# Calculated surface energy and ionisation energy across films that contain sulfur

For 17 films that contain sulfur, the table reports surface energy and ionisation energy. All entries come from PBEsol calculations run in VASP.

```
crystal           crystal structure    film  surface energy (J/m²)  ionisation energy (eV)
GaInS2(100)                  Pmn2_1   7.6 Å                   0.46                     5.8
Ag2GeS3(100)                 Cmc2_1  17.5 Å                   0.17                     5.6
ZnCd2SeS2(100)                 Imm2   6.1 Å                   0.45                     5.8
CuAgS(100)                     Cmcm   5.8 Å                   0.38                     5.5
MgCdSeS(11-20)                 P3m1  16.7 Å                   0.42                     6.2
K3SbS4(001)                   I-43m   7.7 Å                   0.25                     5.8
CaSO4(110)                    F-43m   6.0 Å                   0.19                     7.4
AgBi2S3Br(010)               P2_1/m   4.0 Å                   0.25                     5.4
NaBiS2(11-20)                  R-3m   4.0 Å                   0.33                     4.9
Na3PS4(001)                   I-43m  13.8 Å                   0.31                     5.7
MgZn2SeS2(11-20)               P3m1   7.8 Å                   0.49                     6.0
ZnS(110)                zinc blende  17.1 Å                   0.53                     6.0
Na3AsS4(001)                  I-43m  17.5 Å                   0.30                     5.9
GaCuSeS(11-20)                 P3m1   3.9 Å                   0.22                     5.4
WPbS4(001)                   I4_1/a   7.8 Å                   0.12                     6.0
La2SO2(11-20)                 P-3m1   8.0 Å                   0.96                     4.2
Sb2AsS2(110)                   C2/m  14.7 Å                   0.58                     5.1
```

In this set, knowing the ionisation energy of a crystal says little about its surface energy. At 0.96 J/m², the surface energy of La2SO2(11-20) is the highest listed. WPbS4(001) sits at the other end with 0.12 J/m².